Listed below are the densities of states near the Fermi level of 12 crystals that contain germanium, as calculated with LDA (VWN) using FLEUR. The structures used here were obtained from a previous relaxation with r2SCAN. Unlike the other columns, the mean atomic mass is not obtained from the calculations but from the formula of each crystal.

| crystal | DOS within 0.2 eV of the Fermi level (states/eV per atom) | mean atomic mass (u) |
|---|---|---|
| Ge3SnS4 (Pmmm) | 0.03 | 58.1 |
| W3Si5Ge (Cm) | 0.10 | 85.0 |
| Ti2SiGe (Pmn2_1) | 0.32 | 49.1 |
| Hf2V2Si3Ge (Pm) | 0.56 | 77.0 |
| TiNiGe (P-62m) | 0.68 | 59.7 |
| ZrTiSi2Ge2 (F222) | 0.37 | 56.8 |
| Ge3Sn (P3m1) | 0.09 | 84.1 |
| PdIrGe (P4/nmm) | 0.67 | 123.8 |
| Ti3TaSi2Ge2 (Pmmm) | 0.63 | 65.7 |
| CoPd3Si2Ge2 (Pm) | 0.30 | 72.5 |
| ZrCoGe2 (P4/nmm) | 0.54 | 73.9 |
| Ti2V2Si3Ge (Pm) | 0.71 | 44.3 |

The density of states near the Fermi level is highest for Ti2V2Si3Ge (0.71 states/eV per atom) and lowest for Ge3SnS4 (0.03 states/eV per atom). For the crystals in the table, the mean atomic mass gives no clear indication of the density of states near the Fermi level. A mean density of states near the Fermi level of 0.54 states/eV per atom is obtained for the 5 crystals that contain titanium, compared with 0.33 states/eV per atom for the rest.